Substitution energy and change in volume per atom of antimony-doped crystals

Below are substitution energy and change in volume per atom for 16 antimony-doped crystals. The values were computed with r2SCAN, using the unnamed code.

| crystal | crystal structure | defect | substitution energy (eV) | change in volume (%) |
|---|---|---|---|---|
| Mg2ZnO3 | P-3m1 | Sb-doped, cell of 36 atoms | 4.12 | 5.956 |
| Ba2Nb5O9 | P4/mmm | Sb-doped, cell of 32 atoms | 5.22 | 3.759 |
| NbReSi | P-62m | Sb-doped, cell of 27 atoms | 2.87 | 3.461 |
| GaN | wurtzite | Sb-doped, cell of 36 atoms | 4.95 | 2.986 |
| LaRhSi3 | I4mm | Sb-doped, cell of 25 atoms | 0.47 | 2.701 |
| MgHfIn2O6 | P-3m1 | Sb-doped, cell of 40 atoms | 3.93 | 2.119 |
| Cd5HgS6 | P3m1 | Sb-doped, cell of 36 atoms | 2.90 | 1.828 |
| HgS | P6_3mc | Sb-doped, cell of 36 atoms | 1.29 | 1.808 |
| Ge3Sn | P3m1 | Sb-doped, cell of 36 atoms | 0.51 | 1.641 |
| Nb3Si | Pm-3n | Sb-doped, cell of 32 atoms | 0.32 | 1.492 |
| BP | wurtzite | Sb-doped, cell of 72 atoms | 2.64 | 1.320 |
| HfTiSe4 | Pc | Sb-doped, cell of 24 atoms | 2.01 | 1.292 |
| Cu3AsSe4 | I-42m | Sb-doped, cell of 32 atoms | 0.88 | 1.158 |
| Ga2Ag2Te3S | C2 | Sb-doped, cell of 32 atoms | 1.12 | -0.117 |
| YScPt2Bi2 | P-4m2 | Sb-doped, cell of 24 atoms | -0.70 | -0.737 |
| AlGaBi2 | Cm | Sb-doped, cell of 24 atoms | -0.48 | -0.826 |

The highest substitution energy belongs to Sb-doped Ba2Nb5O9, at 5.22 eV. The lowest belongs to Sb-doped YScPt2Bi2, at -0.70 eV. The table shows a tendency toward a higher substitution energy in crystals with a larger change in volume per atom. Against the tendency: change in volume per atom 2.701 % for Sb-doped LaRhSi3 and 1.320 % for Sb-doped BP, substitution energy 0.47 eV and 2.64 eV. The substitution energy of Sb-doped LaRhSi3 is thus lower despite its larger change in volume per atom. Crystals that contain oxygen (3 of them) average 4.42 eV in substitution energy. The remaining crystals average 1.44 eV.

Defect energies are for neutral defects, with atoms exchanged with the pure elements.